The following table covers 10 films with (11-20) faces that contain phosphorus and gives their ionisation energy and band gap as calculated with PBE in VASP 6.6.1.

| crystal | crystal structure | film | ionisation energy (eV) | band gap (eV) |
|---|---|---|---|---|
| Ga5AsP4(11-20) | R3m | 3.9 Å | 5.52 | 1.84 |
| Ga2AsP(11-20) | P3m1 | 7.9 Å | 5.34 | 1.55 |
| In4AsP2N(11-20) | R3m | 4.1 Å | 5.34 | 1.50 |
| AlGa2P3(11-20) | P3m1 | 7.8 Å | 5.51 | 1.34 |
| GaInSbP(11-20) | P3m1 | 8.5 Å | 4.84 | 0.92 |
| In4P3N(11-20) | R3m | 8.1 Å | 5.26 | 0.81 |
| AlB2P3(11-20) | P3m1 | 6.8 Å | 5.38 | 0.70 |
| BaAl2P2(11-20) | P6_3/mmc | 7.9 Å | 3.23 | 0.53 |
| Ga4InAs2P3(11-20) | R3m | 6.0 Å | 5.22 | 0.52 |
| Al4Ga6Sb5P5(11-20) | – | 9 Å, P at the surface | 4.95 | 0.49 |

Crystals with a larger band gap mostly have a higher ionisation energy as well. The trend fails for Ga2AsP(11-20) against AlGa2P3(11-20): Ga2AsP(11-20) leads in band gap (1.55 eV against 1.34 eV), but its ionisation energy is lower (5.34 eV against 5.51 eV). Averaged over the 4 crystals that contain arsenic, the band gap is 1.35 eV. The other crystals average 0.80 eV.